The following table contains calculated values of the density, density of states near the Fermi level and volume per atom for 9 crystals that contain magnesium. The calculations were performed in the unnamed code with r2SCAN.

| crystal | structure | density (g/cm³) | DOS within 0.2 eV of the Fermi level (states/eV per atom) | volume per atom (Å³) |
|---|---|---|---|---|
| Mg2TaPt3 | P4/mmm | 14.354 | 0.4 | 15.71 |
| MgSn2Bi2 | R-3m | 7.494 | 0.3 | 30.12 |
| La2MgCdAg4 | P4/mmm | 7.471 | 0.9 | 23.50 |
| MgNiCu | P3m1 | 6.158 | 0.6 | 13.17 |
| Y6MgAg | P-6m2 | 4.763 | 1.1 | 29.01 |
| MgScZn2 | Heusler | 4.756 | 0.3 | 17.46 |
| LaMg | CsCl type | 4.313 | 1.0 | 31.42 |
| Mg6CuSb | Amm2 | 3.232 | 0.3 | 21.27 |
| SrMgSi | P-6m2 | 2.770 | 0.3 | 27.97 |

The values of volume per atom do not follow those of density of states near the Fermi level in any recognizable pattern here.